# Table of formation energy, elastic constant C12, Debye temperature and minimum optical phonon frequency for crystals of space group I4/mmm

For 12 crystals of space group I4/mmm, formation energy, elastic constant C12, Debye temperature and minimum optical phonon frequency were calculated with PET-MAD-S 1.6 using UPET. The results are given below.

```
crystal   formation energy (eV/atom)  C12 (GPa)  elastic Debye temperature (K)  min. optical phonon at Γ (cm⁻¹)
InCuSn                         0.070         48                            188                            -59.7
Cd4PbS5                       -0.707         51                            273                             38.6
Hf4NbN5                       -1.768        214                            425                             56.4
K2Na3F5                       -2.906         35                            397                             60.6
Nb2V3C5                       -0.574        212                            730                             94.8
TaPd8                         -0.344         90                            298                            107.4
Zr2HfN3                       -1.962        184                            547                            116.9
Hf2TiC3                       -1.063        121                            596                            124.5
Pd3Mo                         -0.021        170                            350                            129.9
YSc2InN4                      -1.541         93                            653                            161.7
HfTi2C3                       -1.037        126                            697                            164.6
TiAl3                         -0.441         78                            661                            204.5
```

Crystals with a higher minimum optical phonon frequency mostly have a higher Debye temperature as well. The tendency does not hold for Pd3Mo compared with Nb2V3C5. Although the minimum optical phonon frequency of Pd3Mo is higher (129.9 cm⁻¹ against 94.8 cm⁻¹), its Debye temperature, 350 K, is lower than the 730 K of Nb2V3C5. Of the crystals in the table, 3 contain carbon. Their mean Debye temperature is 674 K, compared with 421 K for the others. Of all entries, Nb2V3C5 has the highest Debye temperature, 730 K, and InCuSn the lowest, 188 K.

Negative entries in the phonon table denote imaginary frequencies. Their presence indicates that the structure is not stable in this form.